### Films that contain magnesium: calculated mean nearest-neighbour distance and surface energy

Below are 10 films that contain magnesium with their mean nearest-neighbour distance and surface energy, as calculated using UPET with PET-OMAD-S.

| crystal | crystal structure | film | mean nearest-neighbour distance (Å) | surface energy (J/m²) |
|---|---|---|---|---|
| MgGeO3(001) | C2/m | 11.5 Å | 1.7950 | 1.4 |
| MgSc2GeO6(010) | P2_1/c | 5.3 Å | 1.8930 | 1.4 |
| MgTi2O5(001) | Cmcm | 15.2 Å | 1.8545 | 1.3 |
| MgO(10-10) | P6_3/mmc | 9.1 Å | 1.9898 | 1.2 |
| MgSiN2(11-20) | P3m1 | 6.2 Å | 1.7646 | 1.1 |
| BaMgAgGe2(100) | I-4m2 | 6.8 Å | 2.7361 | 0.9 |
| MgS(001) | rock salt | 7.8 Å | 2.5418 | 0.5 |
| MgPb3(11-20) | P-6m2 | 3.5 Å | 3.1554 | 0.5 |
| CaMgTe2(11-20) | P3m1 | 11.8 Å | 2.8189 | 0.3 |
| MgHg2Te2S(11-20) | P3m1 | 8.9 Å | 2.5969 | 0.2 |

- By and large, surface energy decreases as mean nearest-neighbour distance increases across these crystals.
- Compare MgSc2GeO6(010) with MgSiN2(11-20). The mean nearest-neighbour distance of MgSc2GeO6(010) is larger (1.8930 Å against 1.7646 Å), yet its surface energy (1.4 J/m²) is higher than that of MgSiN2(11-20) (1.1 J/m²).
- The same break in the pattern appears for MgPb3(11-20) and MgHg2Te2S(11-20). MgPb3(11-20)'s mean nearest-neighbour distance is larger, at 3.1554 Å against 2.5969 Å, whereas MgPb3(11-20)'s surface energy is higher, at 0.5 J/m² against 0.2 J/m².